Bulk modulus, maximum zone-centre phonon frequency without LO shift and shear modulus of crystals of space group C2/m that contain antimony

For 14 crystals of space group C2/m that contain antimony, bulk modulus, maximum zone-centre phonon frequency without LO shift and shear modulus were calculated with MACE-MPA-0 using MACE 0.3.16. The results are listed below. Some of these crystals exist only on paper. Calculations of this kind cannot show whether all of them can be made.

```
crystal,bulk modulus (GPa),"max. phonon at Γ, no LO shift (cm⁻¹)",shear modulus (GPa)
Sr4RhSbO8,105,669,57
TiRuSb2O6,115,606,34
Li3V2SbO6,96,483,36
Bi4SbIO4,50,435,26
Bi4SbBrO4,67,434,28
Li2ScSbS4,50,302,27
LaYRu4Sb4,112,232,32
InCo2Sb,106,226,53
Ni3Sn2Sb2,98,220,41
Ga2Ni3Sb2,73,214,29
Na4PtRuSb4,30,188,11
Sb4Te3Se3,20,183,11
GeBiSbTe4,39,143,10
GeSnSb4Te8,38,141,11
```

Crystals with a higher shear modulus mostly have a higher maximum zone-centre phonon frequency without LO shift as well. Ni3Sn2Sb2 and Bi4SbIO4 do not fit this pattern. Shear modulus is higher for Ni3Sn2Sb2 (41 GPa against 26 GPa), while its maximum zone-centre phonon frequency without LO shift is lower (220 cm⁻¹ against 435 cm⁻¹). Another exception: InCo2Sb has a higher shear modulus than TiRuSb2O6 (53 GPa versus 34 GPa), while its maximum zone-centre phonon frequency without LO shift is lower (226 cm⁻¹ versus 606 cm⁻¹). The highest maximum zone-centre phonon frequency without LO shift in the table belongs to Sr4RhSbO8 at 669 cm⁻¹, the lowest to GeSnSb4Te8 at 141 cm⁻¹. The 5 entries that contain oxygen have an average maximum zone-centre phonon frequency without LO shift of 525 cm⁻¹, compared with 205 cm⁻¹ for all other entries.